Calculated values of mean nearest-neighbour distance, effective electron mass, minimum direct gap and elastic constant C11 are reported here for 7 crystals of two elements. They were obtained with GPAW 26.7.0 at the PBEsol level.

```
crystal	mean nearest-neighbour distance (Å)	electron mass (mₑ)	minimum direct gap (eV)	C11 (GPa)
Na2Se (Pn-3m)	2.697	0.3	1.42	12.02
RbH (rock salt)	2.959	0.5	2.69	28.86
SiC7 (P-43m)	1.626	0.4	2.72	724.16
AlN (wurtzite)	1.896	0.3	4.11	378.05
CsBr (CsCl type)	3.678	0.3	4.44	31.14
SiC (zinc blende)	1.890	0.3	4.44	388.91
NaCl (rock salt)	2.794	0.4	5.05	57.54
```

The values of elastic constant C11 span the interval between 12.02 GPa, for Na2Se, and 724.16 GPa, for SiC7. Crystals with a higher elastic constant C11 generally have a smaller mean nearest-neighbour distance, although the trend is not without exceptions. A comparison of CsBr and Na2Se runs against this tendency. CsBr has the higher elastic constant C11 of the two (31.14 GPa against 12.02 GPa), while its mean nearest-neighbour distance (3.678 Å) is larger than that of Na2Se (2.697 Å).